Calculated volume per atom, minimum optical phonon frequency and band gap of crystals of three elements

Unnamed-code calculations with PBEsol+D3(BJ) give the volume per atom, minimum optical phonon frequency and band gap listed here for 12 crystals of three elements.

```
crystal,volume per atom (Å³),min. optical phonon at Γ (cm⁻¹),band gap (eV)
KNbO3 (P4mm),12.55,-101.76,1.586
AlCuS2 (P6_3/mmc),17.64,11.28,1.177
AlAuS2 (P6_3/mmc),18.38,26.68,1.266
Mg2Al2Se5 (P-3m1),22.01,39.18,1.336
WMoS4 (P-6m2),16.41,42.16,0.572
AlAgO2 (P6_3/mmc),10.72,47.03,1.611
Sb2Te2S (R3m),26.97,56.50,0.216
AlCuO2 (P6_3/mmc),9.70,71.91,2.044
Mg2ZnO3 (P-3m1),9.24,147.44,3.237
Mg2SnO4 (spinel),11.07,147.88,2.100
Mg2TiO4 (spinel),10.29,198.13,4.592
Mg2SiO4 (spinel),9.24,204.19,5.120
```

Where the band gap is larger, the minimum optical phonon frequency is usually higher too. An exception: KNbO3 has a larger band gap than Sb2Te2S (1.586 eV against 0.216 eV), while its minimum optical phonon frequency is lower (−101.76 cm⁻¹ against 56.50 cm⁻¹). A negative frequency in the table marks an imaginary mode. Such a mode means the structure is unstable as given.